### Maximum atomic spin moment and formation energy calculated for crystals that contain iron

A table of 11 crystals that contain iron is given below, with the maximum atomic spin moment and formation energy of each. These quantities were computed with PBE, and VASP 6.6.1 was used for the calculations.

```
crystal,structure,max. spin moment of an atom (μB),formation energy (eV/atom)
YMn4Cr4Fe4,I4/mmm,1.2,0.08
Fe2Mo3C,P4_132,2.1,0.01
Fe5Co2Ni3,P4/mmm,2.7,-0.02
Ga3Fe5Sn2,Cmcm,2.2,-0.03
GaFe2Co,P4/mmm,2.5,-0.13
Fe12Pt2SiGe,I4/mmm,2.6,-0.13
MgFe2P,Pnma,1.8,-0.33
ScFe2Co2Ge2,Pnnm,2.2,-0.35
Y3Ga9Fe2,C2/m,1.7,-0.47
Nb2MnFe3Si3,Ima2,2.8,-0.49
Hf6Fe16Si7,Fm-3m,0.8,-0.56
```

A clear link between maximum atomic spin moment and formation energy is not apparent in this set of crystals. A mean formation energy of -0.39 eV/atom is found for the 3 crystals that contain silicon, and one of -0.15 eV/atom for all the others.